We calculated the band gaps of 17 crystals of three elements with PBE+D3(BJ). The runs were done in CP2K 2026.2. The table below collects the results. All structures had been relaxed with PBE before these calculations. Unlike the other columns, the mean atomic mass comes from the formula.

```
crystal          band gap (eV)  mean atomic mass (u)
Cd3SeS2 (P3m1)            0.59                    80
MgZn2O3 (P3m1)            1.15                    34
SiGeO4 (Cmmm)             2.56                    27
RbAu3S2 (C2/m)            1.34                   123
Ga3AlN4 (Pm)              2.23                    37
Mg3Zn2O5 (C2/m)           2.49                    28
AlGa5N6 (P31m)            2.08                    38
Ag2IBr (C2/m)             0.78                   106
SrAl3Ga (Cmmm)            0.00                    48
GaIn4Sb5 (R3m)            0.00                   114
Mg3B2S6 (Pnnm)            1.78                    26
KAsO3 (Fd-3m)             0.00                    32
Li3PO4 (Pmn2_1)           5.86                    14
Mg3Al2S6 (Pnnm)           3.38                    29
Al2AsP (R3m)              1.46                    40
LaGaSe3 (R-3c)            0.00                    89
Ge2N2O (Cmc2_1)           2.59                    38
```

A higher mean atomic mass usually goes with a smaller band gap in this set. The trend does not hold for RbAu3S2 and KAsO3. RbAu3S2 has a mean atomic mass of 123 u, which is higher than the 32 u of KAsO3. Its band gap of 1.34 eV is still larger than the 0.00 eV of KAsO3.